The distance to the site's neighbours and change in volume per atom of 16 bismuth-doped crystals are listed in the table below. All values were calculated with PET-OMat-S in UPET 0.3.1.

| crystal | crystal structure | defect | mean distance to neighbours (Å) | change in volume (%) |
|---|---|---|---|---|
| ScAuSn | half-Heusler | Bi-doped, cell of 24 atoms | 2.912 | 1.2 |
| SiSnC2 | R3m | Bi-doped, cell of 28 atoms | 2.224 | 1.2 |
| HfSi2SnO8 | I-4m2 | Bi-doped, cell of 36 atoms | 2.075 | 4.3 |
| Pb4Se3S | Pm-3m | Bi-doped, cell of 32 atoms | 3.014 | −0.1 |
| LaSbTe | P4/nmm | Bi-doped, cell of 24 atoms | 3.338 | 0.7 |
| Si2Ge3SnN8 | Imm2 | Bi-doped, cell of 28 atoms | 2.211 | 6.2 |
| Cd2SeS | P3m1 | Bi-doped, cell of 36 atoms | 2.817 | 1.9 |
| Si2GeC | P3m1 | Bi-doped, cell of 36 atoms | 2.590 | 2.0 |
| Si3Ge3N8 | C2 | Bi-doped, cell of 28 atoms | 2.180 | 6.2 |
| Mg2TiSiO6 | R3 | Bi-doped, cell of 40 atoms | 2.227 | 2.9 |
| PtSn2 | fluorite | Bi-doped, cell of 24 atoms | 2.931 | 1.0 |
| ZrSiO4 | I4_1/amd | Bi-doped, cell of 48 atoms | 2.063 | 3.9 |
| Si5Ge | P-3m1 | Bi-doped, cell of 48 atoms | 2.643 | 1.4 |
| Ge2SiN4 | P2_1/m | Bi-doped, cell of 28 atoms | 2.118 | 4.5 |
| CaSiO3 | cubic perovskite | Bi-doped, cell of 40 atoms | 2.103 | 11.0 |
| SrSnS3 | Pnma | Bi-doped, cell of 40 atoms | 2.777 | 1.0 |

The largest distance to the site's neighbours in the table is found for Bi-doped LaSbTe (3.338 Å), and the smallest distance to the site's neighbours for Bi-doped ZrSiO4 (2.063 Å). An inverse relation between distance to the site's neighbours and change in volume per atom is seen: the crystals with a larger distance to the site's neighbours mostly show a smaller change in volume per atom. Counter to the trend, Bi-doped Si2Ge3SnN8 shows a change in volume per atom of 6.2 %, which is larger than the 3.9 % found for Bi-doped ZrSiO4, even though Bi-doped Si2Ge3SnN8 has the larger distance to the site's neighbours (2.211 Å against 2.063 Å). Nearly matching distances to the site's neighbours (2.118 Å and 2.103 Å) are found for Bi-doped Ge2SiN4 and Bi-doped CaSiO3, yet their changes in volume per atom of 4.5 % and 11.0 % are clearly distinct. The 10 crystals that contain silicon have a mean distance to the site's neighbours of 2.243 Å, compared with 2.965 Å for the remaining crystals.